Each of the 9 crystals that contain yttrium in this table has its formation energy and volume per atom given, calculated with TM in VASP.

```
crystal          structure  formation energy (eV/atom)  volume per atom (Å³)
Y3MgN                Pm-3m                     −0.7915                22.933
Y3CdN                Pm-3m                     −0.9287                22.175
Y3ZnN                Pm-3m                     −0.8471                21.404
Y3CuN                Pm-3m                     −0.6474                21.001
YN               rock salt                     −1.8433                14.590
Y2ScN3                Immm                     −1.8509                13.567
YSc2InN4              Cmmm                     −1.3821                12.579
YTaN2             P6_3/mmc                     −1.5646                12.023
YCuO3     cubic perovskite                     −1.9777                10.635
```

- The volume per atom ranges from 10.635 Å³ for YCuO3 up to 22.933 Å³ for Y3MgN.
- Crystals with a higher formation energy mostly have a larger volume per atom too.
- Y3CuN and Y3CdN go against this. Y3CuN has the higher formation energy, −0.6474 eV/atom to −0.9287 eV/atom, while its volume per atom of 21.001 Å³ is smaller than the 22.175 Å³ of Y3CdN.